## Band gap, volume per atom and maximum zone-centre phonon frequency without LO shift of crystals that contain caesium

For 10 crystals that contain caesium we calculated band gap, volume per atom and maximum zone-centre phonon frequency without LO shift with PBEsol, using GPAW, and collected the results in the table.

```
crystal            structure  band gap (eV)  volume per atom (Å³)  max. phonon at Γ, no LO shift (cm⁻¹)
CsCdI3      cubic perovskite            0.0                40.903                                   114
CsNa2As              Heusler            0.6                28.203                                   139
CsNa2P               Heusler            0.9                26.605                                   145
Cs2GaCuCl6             P-3m1            0.8                26.505                                   279
Cs2Mg2SbP               P4mm            0.9                31.536                                   289
CsBiO3      cubic perovskite            0.0                16.166                                   392
CsBiF4                  R-3m            4.6                19.523                                   424
CsKPtF6                F-43m            2.8                18.387                                   571
Cs2GeF6                Fm-3m            6.2                19.863                                   593
CsNaH2                  R-3m            2.0                21.244                                   793
```

The band gap and the maximum zone-centre phonon frequency without LO shift tend to rise together: a larger band gap usually comes with a higher maximum zone-centre phonon frequency without LO shift. CsNa2P and CsBiO3 go against this. The band gap is 0.9 eV for CsNa2P and 0.0 eV for CsBiO3, while the maximum zone-centre phonon frequency without LO shift is 145 cm⁻¹ for CsNa2P and 392 cm⁻¹ for CsBiO3, so CsNa2P has the lower maximum zone-centre phonon frequency without LO shift despite its larger band gap. For the 3 crystals that contain fluorine, the mean band gap is 4.5 eV. For all other crystals it is 0.7 eV.

Calculated with PBEsol, band gaps are typically smaller than measured.